### Table of densities for crystals that contain oxygen

For 20 crystals that contain oxygen we computed the densities with PBE+SOC in the unnamed code, and the results are collected in the table. We list the mean atomic mass as well, but it is fixed by the formula and not computed in these runs.

```
crystal	structure	density (g/cm³)	mean atomic mass (u)
MnO2	CdI2 type	3.55	29.0
SrO	zinc blende	3.89	51.8
SrO	rock salt	4.91	51.8
SrTiO3	cubic perovskite	5.00	36.7
SnO	zinc blende	5.45	67.4
CuCrO2	R3m	5.46	36.9
CuCrO2	R-3m	5.46	36.9
CuO	zinc blende	5.71	39.8
BaTiO3	P4mm	5.80	46.6
ZrO2	P4_2/nmc	5.91	41.1
ZrO2	Pm	5.91	41.1
Cu2O	Pn-3m	5.98	47.7
BaZrO3	cubic perovskite	6.07	55.3
BaZrO3	Pmm2	6.08	55.3
NiO	rock salt	6.46	37.3
KTaO3	cubic perovskite	6.84	53.6
GdO	zinc blende	7.37	86.6
Re2SnO4	I4/mmm	8.78	79.3
Cd3HgO4	Pm-3m	8.99	75.2
GdO	CsCl type	10.32	86.6
```

A higher mean atomic mass is usually found in the crystals with a higher density, although not in every case. The tendency does not hold for NiO and SnO. The density of NiO is higher, 6.46 g/cm³ compared with 5.45 g/cm³, but its mean atomic mass, 37.3 u, is lower than that of SnO, 67.4 u.

Density is the mean atomic mass divided by the volume per atom. The heavier atoms of SnO are spread over 20.5 Å³ each, against 9.6 Å³ for NiO, so SnO ends up less dense. Another exception appears when CuO is compared with SrO (zinc blende). Although CuO has the higher density of the two (5.71 g/cm³ versus 3.89 g/cm³), its mean atomic mass of 39.8 u is lower than the value of 51.8 u found for SrO (zinc blende). The lower density of SrO (zinc blende) comes from the space its atoms fill. At 22.1 Å³ per atom, against 11.6 Å³ for CuO, this more than offsets their greater mass.